Table of crystals that contain aluminium with density and volume per atom

This table holds density and volume per atom of 7 crystals that contain aluminium. None of it is measured. I calculated everything with PBE in CP2K 2026.2. The mean atomic mass follows from the formula alone.

| crystal | density (g/cm³) | mean atomic mass (u) | volume per atom (Å³) |
|---|---|---|---|
| TiAlCoNi (P4mm) | 6.2 | 48.1 | 12.800 |
| Al3Cu2Pt (P4/mmm) | 8.0 | 67.2 | 13.986 |
| AlGa2P3 (I-4m2) | 3.4 | 43.2 | 20.950 |
| La2Al8Mo (P4/mmm) | 4.2 | 53.6 | 21.345 |
| Al2In5As6N (Imm2) | 5.0 | 78.0 | 25.775 |
| Al2In5As6P (Imm2) | 4.8 | 79.2 | 27.540 |
| AlIn4Sb5 (Cm) | 5.1 | 109.5 | 35.529 |

The volume per atom is largest for AlIn4Sb5, with 35.529 Å³, and smallest for TiAlCoNi, with 12.800 Å³. Crystals with a higher mean atomic mass mostly have a larger volume per atom too. Compare TiAlCoNi and AlGa2P3. The mean atomic mass of TiAlCoNi is higher (48.1 u against 43.2 u), but its volume per atom, 12.800 Å³, is smaller than that of AlGa2P3, 20.950 Å³. Whether each of these crystals can be made is open. Calculations of this kind do not answer it, and some crystals are purely theoretical.